Density and volume per atom across elemental crystals

Calculations with PBEsol in the unnamed plane-wave code supplied the density and volume per atom shown for the 12 elemental crystals in this table.

\begin{tabular}{lrrr}
\hline
crystal & structure & density (g/cm³) & volume per atom (Å³) \\
\hline
Li & fcc & 0.57 & 20.17 \\
P & P4/nmm & 2.96 & 17.38 \\
S & hcp & 3.33 & 16.01 \\
S & bcc & 3.58 & 14.87 \\
Ti & diamond & 3.78 & 21.16 \\
Ba & P4/mmm & 4.12 & 55.38 \\
La & hcp & 6.62 & 34.82 \\
Zn & C2/m & 7.68 & 14.14 \\
Pb & R-3m & 10.69 & 32.18 \\
Ru & Pm-3m & 11.00 & 15.27 \\
Rh & Cmce & 11.49 & 14.87 \\
Tl & I4/mmm & 11.99 & 28.31 \\
\hline
\end{tabular}

Of the crystals in the table, Tl has the highest density, at 11.99 g/cm³, and Li has the lowest, at 0.57 g/cm³. Within this table there is no discernible connection between the volume per atom and the density. To obtain the density in g/cm³, the mean atomic mass in u is divided by the volume per atom in Å³ and the result is multiplied by 1.6605.